### Computed formation energy and volume per atom across crystals that contain terbium

This section collects formation energy and volume per atom for 7 crystals that contain terbium. The values are results of PBE calculations carried out with VASP. The mean atomic mass listed in the table is not a calculated result. It follows directly from the chemical formula.

| crystal | structure | formation energy (eV/atom) | volume per atom (Å³) | mean atomic mass (u) |
|---|---|---|---|---|
| TbNiAs2 | P4/nmm | −0.879 | 18.5 | 92 |
| TbMn9In2 | P6_3/mmc | 0.149 | 14.9 | 74 |
| Tb3Mn8In4 | P6_3mc | −0.007 | 19.1 | 92 |
| TbCr6Si6 | P6/mmm | −0.352 | 13.4 | 49 |
| Tb2FeB2 | Cmc2_1 | −0.129 | 16.4 | 79 |
| TbGaCo | Pnma | −0.469 | 17.8 | 96 |
| TbAl9Ni3 | R32 | −0.524 | 16.2 | 44 |

For these crystals, knowing the volume per atom says little about the formation energy. Among these crystals, TbMn9In2 has the highest formation energy (0.149 eV/atom), while TbNiAs2 has the lowest (−0.879 eV/atom).

PBE usually gives volumes slightly larger than measured ones, and therefore densities that are slightly too low.